## Crystals that contain zinc: volume per atom, band gap on the k-point mesh and maximum atomic spin moment

This table gives the volume per atom, band gap on the k-point mesh and maximum atomic spin moment of 12 crystals that contain zinc. The figures were calculated, using PBE+U within VASP 6.6.1. Gaps under 0.1 eV are given as zero.

| crystal | volume per atom (Å³) | gap on the k-point mesh (eV) | max. spin moment of an atom (μB) |
|---|---|---|---|
| Sr2Zn2CoF10 (C2/m) | 13.3 | 3.64 | 2.8 |
| Zn2Ni2OF6 (Fd-3m) | 11.4 | 2.57 | 1.8 |
| MgZn3Fe8O16 (P-4m2) | 11.1 | 2.18 | 4.3 |
| V2ZnCdO7 (Ima2) | 11.6 | 1.73 | 0.0 |
| TiMnZnO4 (P4_122) | 11.6 | 1.23 | 4.6 |
| Y2ZnCrO6 (P2_1/c) | 11.4 | 1.19 | 2.1 |
| Mg6MnZnO8 (P4/mmm) | 9.9 | 0.91 | 4.6 |
| Ca9EuZn5As10 (Cm) | 24.0 | 0.60 | 6.7 |
| VZn4InO7 (P6_3/mmc) | 12.5 | 0.11 | 1.9 |
| Gd3ZnNi3 (Cmcm) | 19.6 | 0.00 | 7.0 |
| BaGdZn (Pnma) | 33.4 | 0.00 | 7.1 |
| Eu4ZrZn15 (R-3m) | 21.2 | 0.00 | 6.8 |

The maximum atomic spin moment ranges from 0.0 μB for V2ZnCdO7 up to 7.1 μB for BaGdZn. The band gap on the k-point mesh and the maximum atomic spin moment tend to move in opposite directions: a larger band gap on the k-point mesh mostly goes with a smaller maximum atomic spin moment. One case running against this is TiMnZnO4, whose band gap on the k-point mesh (1.23 eV) exceeds that of VZn4InO7 (0.11 eV) while its maximum atomic spin moment (4.6 μB) is larger than that of VZn4InO7 (1.9 μB). Another counter-example is given by Sr2Zn2CoF10 and V2ZnCdO7. Although Sr2Zn2CoF10 has a larger band gap on the k-point mesh (3.64 eV, against 1.73 eV for V2ZnCdO7), its maximum atomic spin moment of 2.8 μB is larger than the 0.0 μB found for V2ZnCdO7. Averaged over the 7 crystals that contain oxygen, the maximum atomic spin moment is 2.8 μB. For the remaining crystals it is 6.1 μB.